The minimum direct gap and elastic constant C44 of 8 crystals that contain oxygen, calculated at the HISS level with the unnamed plane-wave code, are listed in the table.

| crystal | structure | minimum direct gap (eV) | C44 (GPa) |
|---|---|---|---|
| HfZn2SiO6 | R3 | 6.560 | 120.60 |
| Zn2SiSnO6 | R3 | 5.481 | 112.45 |
| Ti2SiGeO8 | I-4m2 | 5.347 | 82.11 |
| SiGeSn2O8 | I-4m2 | 5.173 | 74.74 |
| Ca6SiGeO2 | P4/mmm | 0.702 | 57.61 |
| Zn2SeO | P-4m2 | 2.082 | 44.35 |
| Cd2SeO | P-4m2 | 1.372 | 20.49 |
| LaCuO2 | P6_3/mmc | 4.484 | 12.85 |

The upper end of the elastic constant C44 range is occupied by HfZn2SiO6 (120.60 GPa) and the lower end by LaCuO2 (12.85 GPa). In most cases, the elastic constant C44 is higher where the minimum direct gap is larger. This tendency is not followed by LaCuO2 and Ca6SiGeO2. Although the minimum direct gap of LaCuO2 is larger (4.484 eV against 0.702 eV), its elastic constant C44 of 12.85 GPa is lower than the 57.61 GPa of Ca6SiGeO2. For the 5 crystals that contain silicon, the elastic constant C44 averages 89.50 GPa, against 25.90 GPa for all other entries.

It is not shown by such calculations that all of these crystals can be produced, and several are known only from theory.